## Crystals of space group Pmmm that contain iridium: lattice parameter a and bulk modulus

Calculated values of lattice parameter a and bulk modulus for 8 crystals of space group Pmmm that contain iridium are collected in the table. The calculations used SevenNet-l3i5 in SevenNet 0.13.0.

```
crystal      a (Å)  bulk modulus (GPa)
CoNiIrMo    3.6469                 264
Al4CoNi2Ir  2.9448                 182
Ir2RuWO8    3.2035                 236
Al8Co3Ir5   2.9482                 215
TiCoNiIr    3.6079                 193
TaCoNiIr    3.7304                 250
CoNiIrW     3.5807                 275
Co2AgIr     2.7119                 164
```

Of the crystals in the table, TaCoNiIr has the largest lattice parameter a, 3.7304 Å, and Co2AgIr the smallest lattice parameter a, 2.7119 Å. A tendency is clear: where the bulk modulus is higher, the lattice parameter a is mostly larger too. Ir2RuWO8 runs against this: its bulk modulus is higher than that of TiCoNiIr (236 GPa against 193 GPa), yet its lattice parameter a, 3.2035 Å, is smaller than the 3.6079 Å of TiCoNiIr. For the 5 crystals that contain nickel, the mean lattice parameter a comes to 3.5021 Å. The other crystals give a mean of 2.9545 Å.